### Calculated formation energy and band gap of crystals that contain indium

Listed below are the formation energy and band gap of 12 crystals that contain indium. All values were calculated with TM in VASP 6.6.1.

```
crystal      structure  formation energy (eV/atom)  band gap (eV)
LiInSe2           R-3m                     -0.8750            1.1
In3NiPd           P3m1                     -0.3508            0.0
InN        zinc blende                      0.0239            0.0
TiIn              Pmma                     -0.1933            0.0
YSc2InN4          Cmmm                     -1.3821            0.8
In3BiP2          I-4m2                      0.0012            0.0
ScIn2N3           Immm                     -0.5770            0.9
InAuS2           I-42d                     -0.2205            0.0
In3SbP2          I-4m2                     -0.0769            0.2
InAgS2           I-42d                     -0.4000            0.5
MgInSb    half-Heusler                      0.1475            0.0
In2O3              R3m                     -1.6364            0.6
```

Among these crystals, MgInSb has the highest formation energy, at 0.1475 eV/atom, and In2O3 the lowest formation energy, at -1.6364 eV/atom. In general, the band gap is smaller for crystals whose formation energy is higher.

One exception is In3SbP2, whose formation energy (-0.0769 eV/atom) is higher than that of In3NiPd (-0.3508 eV/atom) while its band gap (0.2 eV) is larger than that of In3NiPd (0.0 eV). Likewise, LiInSe2 has a higher formation energy than In2O3 (-0.8750 eV/atom vs. -1.6364 eV/atom) but a larger band gap (1.1 eV vs. 0.6 eV).